Change in volume per atom and distance to the site's neighbours of indium-doped crystals

The table contains 11 indium-doped crystals. For each crystal it shows the change in volume per atom and distance to the site's neighbours, calculated with SevenNet-0 in SevenNet.

| crystal | crystal structure | defect | change in volume (%) | mean distance to neighbours (Å) |
|---|---|---|---|---|
| Co2NiSi6 | P-3m1 | In-doped, cell of 36 atoms | 1.93 | 2.51 |
| Mg2SiO4 | spinel | In-doped, cell of 28 atoms | 6.69 | 2.05 |
| ZrHf2TiO8 | Pm | In-doped, cell of 24 atoms | 1.90 | 2.27 |
| YAl3B4O12 | R32 | In-doped, cell of 40 atoms | 5.13 | 1.97 |
| MgCdO2 | P-4m2 | In-doped, cell of 32 atoms | 2.39 | 2.12 |
| Ba2SnO4 | Pbam | In-doped, cell of 28 atoms | 0.65 | 2.31 |
| AlN | wurtzite | In-doped, cell of 48 atoms | 1.86 | 2.12 |
| Al4Co3Rh | Im-3m | In-doped, cell of 32 atoms | 2.08 | 2.61 |
| SrCuO2 | P4/mmm | In-doped, cell of 32 atoms | 2.55 | 2.10 |
| Sr2CuAsO6 | Fm-3m | In-doped, cell of 40 atoms | 3.07 | 2.09 |
| CdS | wurtzite | In-doped, −0.8% biaxial strain in the (0001) plane, cell of 36 atoms | 0.11 | 2.52 |

The largest distance to the site's neighbours in the table belongs to In-doped Al4Co3Rh (2.61 Å), and the smallest to In-doped YAl3B4O12 (1.97 Å). As a rule of thumb for this table, the larger the distance to the site's neighbours, the smaller the change in volume per atom. Not every pair of crystals follows it. In-doped Al4Co3Rh and In-doped Ba2SnO4 do not follow this tendency. In-doped Al4Co3Rh has the larger distance to the site's neighbours (2.61 Å against 2.31 Å), but its change in volume per atom is larger (2.08 % against 0.65 %). For the 7 crystals that contain oxygen, the mean distance to the site's neighbours is 2.13 Å, compared with 2.44 Å for the others.